**Calculated values: maximum gap near the Fermi level and change in volume per atom of point defects in crystals that contain aluminium**

We calculated the maximum gap near the Fermi level and change in volume per atom of 15 point defects in crystals that contain aluminium with PBEsol in the unnamed plane-wave code. The table collects the results.

| crystal | crystal structure | defect | max. gap near the Fermi level (eV) | change in volume (%) |
|---|---|---|---|---|
| Al2InP3 | P3m1 | Cd-doped, −2.4% biaxial strain in the (0001) plane, cell of 24 atoms | 0.8 | 0.487 |
| AlGaCu2S4 | I-42m | 10% Zn | 0.8 | 1.601 |
| AlInO3 | P6_3/mmc | Ga-doped, cell of 40 atoms | 2.2 | 0.723 |
| AlGaInP3 | P3m1 | Mg-doped, cell of 24 atoms | 1.1 | 1.043 |
| LiZrAlPd | F-43m | Ta-doped, cell of 32 atoms | 0.9 | -0.655 |
| AlAgS2 | P3m1 | 2.78% Te | 1.4 | 1.372 |
| AlN | wurtzite | 4.17% O | 3.8 | 0.776 |
| Y3Al2GaIn2N8 | Cm | Ca-doped, cell of 32 atoms | 1.4 | -0.259 |
| AlAgO2 | Pna2_1 | S-doped, cell of 32 atoms | 0.4 | 3.580 |
| AlGa2Sb3 | C222_1 | 12.5% Mg | 0.3 | 1.151 |
| Al2GaAs2P | Cm | 11.1% Te | 1.3 | 1.155 |
| Al4SeC2S | I-4 | Sb-doped, cell of 64 atoms | 0.7 | 0.902 |
| Al5SbAs3P | R3m | Sn-doped, cell of 40 atoms | 0.3 | 1.193 |
| Ba3AlAs3 | Cmce | Sr-doped, cell of 28 atoms | 0.6 | -0.906 |
| Al4GaAs5 | Cm | Cd-doped, cell of 50 atoms | 1.3 | 0.681 |

The data show no clear connection between the change in volume per atom and the maximum gap near the Fermi level. The change in volume per atom ranges from -0.906 % for Sr-doped Ba3AlAs3 to 3.580 % for S-doped AlAgO2.